# Calculated lattice parameter a and density of crystals with the Heusler structure that contain copper

We calculated the lattice parameter a and density of 13 crystals with the Heusler structure that contain copper with PET-MAD-S 1.6 in UPET, and the table summarizes the results. Unlike the other columns, the mean atomic mass follows from the chemical formula and needs no calculation.

| crystal | a (Å) | mean atomic mass (u) | density (g/cm³) |
|---|---|---|---|
| ScInCu2 | 6.354 | 71.72 | 7.4 |
| Cu2AgRh | 5.997 | 84.47 | 10.4 |
| Li2CuAs | 5.971 | 38.09 | 4.8 |
| CuAu2Sn | 6.556 | 144.05 | 13.6 |
| Li2CuBi | 6.449 | 71.60 | 7.1 |
| Ni2CuSn | 5.918 | 74.91 | 9.6 |
| CuHgPt2 | 6.321 | 163.57 | 17.2 |
| LuInCu2 | 6.491 | 104.22 | 10.1 |
| Li2CuP | 5.793 | 27.10 | 3.7 |
| CuPt2Pb | 6.419 | 165.23 | 16.6 |
| Li2CuSb | 6.314 | 49.80 | 5.3 |
| YInCu2 | 6.603 | 82.70 | 7.6 |
| HfInCu2 | 6.352 | 105.10 | 10.9 |

The density is highest for CuHgPt2 (17.2 g/cm³) and lowest for Li2CuP (3.7 g/cm³). Crystals with a higher mean atomic mass mostly have a higher density as well, though this is a tendency and not a strict rule. Compare LuInCu2 with Cu2AgRh. Although LuInCu2 has the higher mean atomic mass (104.22 u versus 84.47 u), its density of 10.1 g/cm³ is lower than the 10.4 g/cm³ of Cu2AgRh. Averaged over the 4 crystals that contain lithium, the density is 5.2 g/cm³. For the remaining crystals the mean is 11.5 g/cm³. The series Li2CuP 3.7 g/cm³, Li2CuAs 4.8 g/cm³, Li2CuSb 5.3 g/cm³, Li2CuBi 7.1 g/cm³ replaces one element by the next one down its group each time. The density goes up at each step.